## Crystals of space group Immm: Fermi velocity and density of states near the Fermi level

We calculate the Fermi velocity and density of states near the Fermi level of 12 crystals of space group Immm. We use PBE and run the calculations in SIESTA. The table below shows the results. Before these calculations we relax all structures with PBEsol. The column of mean atomic mass needs no calculation. The formula determines it.

| crystal | mean Fermi velocity (×10⁵ m/s) | DOS within 0.2 eV of the Fermi level (states/eV per atom) | mean atomic mass (u) |
|---|---|---|---|
| W3Mo | 7.5 | 0.5 | 162 |
| NbPt2 | 6.3 | 0.5 | 161 |
| PtRu2 | 5.0 | 0.8 | 132 |
| Cu2Pt | 6.7 | 0.4 | 107 |
| Ni2Au | 2.2 | 1.6 | 105 |
| Ni2Pt | 2.8 | 1.5 | 104 |
| In3Ni | 8.7 | 0.4 | 101 |
| CoMo3 | 3.7 | 1.0 | 87 |
| Co2Pd | 2.9 | 1.1 | 75 |
| Ni2Pd | 2.5 | 1.6 | 75 |
| AlCo2Rh | 2.5 | 1.0 | 62 |
| VNi2 | 3.5 | 0.8 | 56 |

The table shows a trend. The Fermi velocity is usually lower in crystals whose density of states near the Fermi level is higher. AlCo2Rh has a density of states near the Fermi level of 1.0 states/eV per atom and a Fermi velocity of 2.5 ×10⁵ m/s. Ni2Pt has a higher density of states near the Fermi level, 1.5 states/eV per atom. Its Fermi velocity, 2.8 ×10⁵ m/s, is nonetheless higher. This pair goes against the trend. The mean Fermi velocity is 3.0 ×10⁵ m/s for the 3 crystals that contain cobalt and 5.0 ×10⁵ m/s for all others.